Here we report calculated maximum atomic spin moment and gap between filled and empty levels for 8 nitrogen-doped crystals. All values come from HSE06 calculations run in the unnamed code. The crystal structures had been relaxed with PBEsol before these calculations.

| crystal | crystal structure | defect | max. spin moment of an atom (μB) | gap between filled and empty levels (eV) |
|---|---|---|---|---|
| CdSO4 | Pmn2_1 | N-doped, cell of 24 atoms | 0.504 | 2.612 |
| Ca2GeO4 | P2_1/c | N-doped, cell of 28 atoms | 0.579 | 2.593 |
| ZrHf2TiO8 | C222 | N-doped, cell of 48 atoms | 0.600 | 2.375 |
| AlInO3 | R32 | N-doped, cell of 40 atoms | 0.615 | 2.360 |
| La2O3 | C2/m | N-doped, −4.5% biaxial strain in the (11-20) plane, cell of 25 atoms | 0.754 | 2.112 |
| BaTiO3 | Pmm2 | N-doped, +0.8% biaxial strain in the (100) plane, cell of 40 atoms | 0.612 | 2.000 |
| Mg3Zn2HgO6 | C2 | N-doped, cell of 36 atoms | 0.549 | 1.816 |
| SrTiO3 | P4/mmm | N-doped, +1.5% biaxial strain in the (001) plane, cell of 30 atoms | 0.572 | 1.781 |

Of all the entries, N-doped La2O3 reaches the largest maximum atomic spin moment (0.754 μB), while N-doped CdSO4 has the smallest maximum atomic spin moment (0.504 μB). The maximum atomic spin moment and the gap between filled and empty levels vary largely independently of each other across the table. For N-doped Ca2GeO4 and N-doped SrTiO3 the maximum atomic spin moment is nearly the same, 0.579 μB and 0.572 μB, whereas the gap between filled and empty levels differs clearly: 2.593 eV for N-doped Ca2GeO4 and 1.781 eV for N-doped SrTiO3.